### Table of volume per atom, density of states near the Fermi level and formation energy for crystals of space group P4/mmm

We ran PBE calculations in VASP 6.6.1 for 7 crystals of space group P4/mmm and report their volume per atom, density of states near the Fermi level and formation energy in the following table. The mean atomic mass is not a result of the calculations. It follows directly from the formula.

| crystal | volume per atom (Å³) | DOS within 0.2 eV of the Fermi level (states/eV per atom) | formation energy (eV/atom) | mean atomic mass (u) |
|---|---|---|---|---|
| CsHg4As3 | 29.272 | 0.4 | 0.007 | 145.0 |
| AgInTe2 | 27.852 | 0.5 | -0.153 | 119.5 |
| TaAl2Ru3 | 14.438 | 0.4 | -0.660 | 89.7 |
| Mg2NiAu | 16.116 | 0.5 | -0.365 | 76.1 |
| CaRuSeO2 | 16.271 | 0.6 | -1.177 | 50.4 |
| ZnCdCu2O4 | 10.955 | 0.5 | -0.683 | 46.1 |
| SiH2Se | 13.861 | 0.3 | 0.238 | 27.3 |

In most cases, the crystal with the larger volume per atom also has the higher mean atomic mass. Against the tendency, the mean atomic mass of CaRuSeO2 is lower than that of TaAl2Ru3 (50.4 u against 89.7 u), even though CaRuSeO2 has the larger volume per atom (16.271 Å³ against 14.438 Å³). At the top of the range in volume per atom sits CsHg4As3 with 29.272 Å³, and at the bottom ZnCdCu2O4 with 10.955 Å³.